The following table presents the effective hole mass and lattice parameter a of 14 crystals of space group P1 that contain oxygen, as calculated with r2SCAN using the unnamed code. The mean atomic mass requires no calculation of the crystal, since it is fixed by the chemical formula.

```
crystal         hole mass (mₑ)   a (Å)  mean atomic mass (u)
CsK3Tl4O4                1.951  6.9920                  94.3
Ta5NbO15                 2.223  6.9751                  58.9
ScGa2InO6                4.053  6.3919                  39.5
Sc2AlGa4InO12            5.035  6.3259                  35.1
ScAlGa2O6                3.885  6.1575                  30.7
YAl6GaO12                4.260  6.0535                  25.6
Pb2BiSb3S6O6             1.470  5.9674                  70.9
Ge3Se4O2                 1.172  5.9471                  62.9
Al4Ga4Si3GeO20           2.550  5.6748                  27.0
Ba3SrMo4O16              3.323  5.5610                  47.5
Zr3HfO8                  1.922  5.0624                  48.3
ZrHf3O8                  1.919  5.0411                  62.9
ScInSiGeO7               2.133  4.8166                  33.9
Ta3VO10                  4.023  4.8129                  53.8
```

Of all the entries, Sc2AlGa4InO12 shows the largest effective hole mass (5.035 mₑ), while Ge3Se4O2 shows the smallest effective hole mass (1.172 mₑ). As a rule, though with some deviations, the crystals whose mean atomic mass is higher are those whose effective hole mass is smaller. Ta3VO10 and ScInSiGeO7 do not follow the tendency. The mean atomic mass is 53.8 u for Ta3VO10 and 33.9 u for ScInSiGeO7, so higher for Ta3VO10, while the effective hole mass of Ta3VO10 (4.023 mₑ) is larger than that of ScInSiGeO7 (2.133 mₑ). A further exception is found for ScGa2InO6 and Al4Ga4Si3GeO20: ScGa2InO6 has the higher mean atomic mass of the two (39.5 u against 27.0 u), yet its effective hole mass of 4.053 mₑ is larger than that of Al4Ga4Si3GeO20 (2.550 mₑ). A comparison of averages gives a mean effective hole mass of 3.957 mₑ for the 5 crystals that contain gallium, against 2.237 mₑ for all other entries.